Calculated volume per atom, lattice parameter b and lattice parameter c for crystals of space group Pmc2_1

Calculations with r2SCAN+D3(BJ)-ATM in the unnamed code were carried out for 8 crystals of space group Pmc2_1. The table lists the resulting volume per atom, lattice parameter b and lattice parameter c.

```
crystal  volume per atom (Å³)  b (Å)  c (Å)
H4CSN2                  10.68   5.49  7.357
ZnAlNO                  10.95   5.50  5.073
MgZnO2                  11.71   5.60  5.136
AlCdNO                  12.65   6.00  5.263
MgZnS2                  20.88   6.77  6.344
MgZnSe2                 24.21   7.10  6.682
Zr2S3O                  15.88   7.42  7.264
MgZnTe2                 30.73   7.69  7.261
```

Of all entries, MgZnTe2 had the largest volume per atom (30.73 Å³) and H4CSN2 the smallest (10.68 Å³). As a rule, where the volume per atom was larger, the lattice parameter b was larger too. Against the tendency, MgZnS2 shows a larger volume per atom than Zr2S3O (20.88 Å³ vs. 15.88 Å³), while its lattice parameter b is smaller (6.77 Å vs. 7.42 Å). Of the entries, 4 contain magnesium. Their mean volume per atom was 21.88 Å³, against 12.54 Å³ for the others.